**Comparing density, lattice parameter a, band gap and formation energy across crystals of space group P-43m that contain carbon**

For 9 crystals of space group P-43m that contain carbon, we compute the density, lattice parameter a, band gap and formation energy with LDA, using GPAW, and collect the results in the table below.

```
crystal  density (g/cm³)  a (Å)  band gap (eV)  formation energy (eV/atom)
SnC7                5.42   3.96          1.391                       1.299
Ta4Ge3C             9.77   5.45          0.000                       0.724
GeC7                4.67   3.82          2.333                       0.715
Ge5C3               5.89   4.83          0.000                       0.610
SiSn3C4             6.43   4.81          1.711                       0.564
Ga4C                6.25   4.26          0.000                       0.539
Ge7C                5.61   5.36          0.000                       0.306
Si4Ge3C             4.02   5.21          0.000                       0.213
Si3SnC4             4.59   4.49          1.740                       0.080
```

As a rule, the table shows a smaller lattice parameter a for crystals whose band gap is larger. Compared with Ga4C, SiSn3C4 goes against the trend. It has a larger band gap, 1.711 eV instead of 0.000 eV, and still its lattice parameter a of 4.81 Å is larger than the 4.26 Å of Ga4C.